**Computed values of bulk modulus, Young's modulus and mean nearest-neighbour distance for crystals of 5 elements**

For 6 crystals of 5 elements, the bulk modulus, Young's modulus and mean nearest-neighbour distance were calculated with CHGNet 0.3.0, using the chgnet package. The results are given in the table below.

| crystal | structure | bulk modulus (GPa) | Young's modulus (GPa) | mean nearest-neighbour distance (Å) |
|---|---|---|---|---|
| LaScRuBiO6 | R3 | 112 | 78.3 | 2.14 |
| ZrHfNbMoO8 | P2 | 134 | 66.3 | 2.04 |
| ZrTiCoNiO6 | R3 | 117 | 105.9 | 1.99 |
| LiNbFeBiO6 | Pm | 46 | 64.7 | 1.95 |
| Li4Mn3FeAs4O16 | Pm | 57 | 56.1 | 1.85 |
| TiZnNi3SiO8 | R3m | 136 | 124.3 | 1.85 |

Crystals with a higher Young's modulus tend to have a higher bulk modulus as well. One exception concerns LaScRuBiO6 and ZrHfNbMoO8. The Young's modulus is higher for LaScRuBiO6 (78.3 GPa) than for ZrHfNbMoO8 (66.3 GPa), while the bulk modulus of LaScRuBiO6, at 112 GPa, is lower than that of ZrHfNbMoO8, at 134 GPa. Of all crystals listed, TiZnNi3SiO8 has the highest Young's modulus (124.3 GPa), while Li4Mn3FeAs4O16 has the lowest (56.1 GPa).